**A table of minimum optical phonon frequency and density for crystals that contain silicon**

The table lists the minimum optical phonon frequency and density of 9 crystals that contain silicon, all calculated with SevenNet-0 in SevenNet 0.13.0.

```
crystal              min. optical phonon at Γ (cm⁻¹)  density (g/cm³)
Si2GeN4 (Imma)                                 169.1              4.9
W3Mo2Si10 (C2/m)                                66.3              8.3
Si3SnO8 (R3m)                                 −197.3              2.3
ZrSiGe2O6 (Pmm2)                              −272.6              4.8
TiNi2MoSi2 (Pmc2_1)                             96.5              6.8
HfTaSi2Ge2 (C2)                                 77.0              9.6
Si7Ge4Sn (Cm)                                   66.9              3.7
Nb2SiS (Imm2)                                  107.0              6.2
Zr2HfSiO8 (Pmm2)                              −255.3              6.6
```

At 169.1 cm⁻¹, the minimum optical phonon frequency of Si2GeN4 is the highest in the table. At the other end stands ZrSiGe2O6, whose minimum optical phonon frequency of −272.6 cm⁻¹ is the lowest. The density does not follow the minimum optical phonon frequency in any clear way here. The 3 crystals that contain oxygen have a mean minimum optical phonon frequency of −241.7 cm⁻¹, against 97.1 cm⁻¹ for the others. For W3Mo2Si10 and Si7Ge4Sn, the minimum optical phonon frequencies nearly agree at 66.3 cm⁻¹ and 66.9 cm⁻¹, while the densities, 8.3 g/cm³ and 3.7 g/cm³, are clearly apart.

Negative values in the phonon table are how imaginary frequencies are written, so any structure whose row contains one is not stable in this form.